The table below lists 9 aluminium vacancies with their maximum shift of a host atom and outward shift of the neighbours, all of them calculated with r2SCAN in VASP 6.6.1.

| crystal | crystal structure | defect | max. shift of a host atom (Å) | mean outward shift of neighbours (Å) |
|---|---|---|---|---|
| ScAl3Ga4N8 | Pm | Al vacancy (site 3 of 3), cell of 31 atoms | 0.30 | 0.3 |
| Al5GaAs3P3 | P3m1 | Al vacancy (site 2 of 5), cell of 47 atoms | 0.26 | 0.0 |
| Al5GaP6 | P31m | Al vacancy (site 1 of 2), cell of 35 atoms | 0.08 | 0.0 |
| ScAl3 | Cu3Au type | Al vacancy, cell of 31 atoms | 0.03 | 0.0 |
| HfAl3 | I4/mmm | Al vacancy (site 2 of 3), cell of 31 atoms | 0.05 | 0.0 |
| AlIr | R-3m | Al vacancy, cell of 31 atoms | 0.08 | 0.0 |
| Al4W | Cm | Al vacancy (site 1 of 7), cell of 29 atoms | 0.26 | 0.0 |
| ZrAl2 | P6_3/mmc | Al vacancy (site 2 of 2), cell of 35 atoms | 0.17 | -0.2 |
| Al3In3SbAs5 | P3m1 | Al vacancy (next to 1 As and 3 Sb), cell of 35 atoms | 0.34 | -0.3 |

As far as this table goes, the outward shift of the neighbours and the maximum shift of a host atom have no clear connection. The Al vacancy in Al3In3SbAs5 comes out with the largest maximum shift of a host atom in the table, 0.34 Å, while the Al vacancy in ScAl3 has the smallest, 0.03 Å.